# Results for crystals that contain sodium: minimum direct gaps

The following table covers 8 crystals that contain sodium. It shows their calculated minimum direct gaps, obtained with PBE in CP2K 2026.2. The crystal structures were relaxed beforehand with PBEsol, a different method from the one used for these values. The mean atomic mass follows from the formula alone. No calculation of the crystal is needed for it.

\begin{tabular}{lrr}
\hline
crystal & minimum direct gap (eV) & mean atomic mass (u) \\
\hline
BaNaP (P-62m) & 0.82 & 63.76 \\
NaScTe2 (I4/mcm) & 0.82 & 80.79 \\
NaLiCu2Se2 (Immm) & 0.87 & 52.49 \\
Na2ScAuF6 (Fm-3m) & 1.18 & 40.19 \\
NaLiTa2O6 (Pmm2) & 2.35 & 48.78 \\
NaLiNb2O6 (R32) & 2.41 & 31.17 \\
Na2ScInF6 (Fm-3m) & 2.41 & 31.97 \\
NaReO4 (I4\_1/a) & 3.68 & 45.53 \\
\hline
\end{tabular}

Most crystals with a larger minimum direct gap have a lower mean atomic mass. This is a tendency, not a strict rule. NaReO4 and NaLiNb2O6 go against this tendency. NaReO4 has the larger minimum direct gap of the two (3.68 eV and 2.41 eV), but its mean atomic mass of 45.53 u is higher than that of NaLiNb2O6, which is 31.17 u. Averaged over the 3 crystals that contain oxygen, the minimum direct gap is 2.81 eV. Averaged over all other crystals, it is 1.22 eV.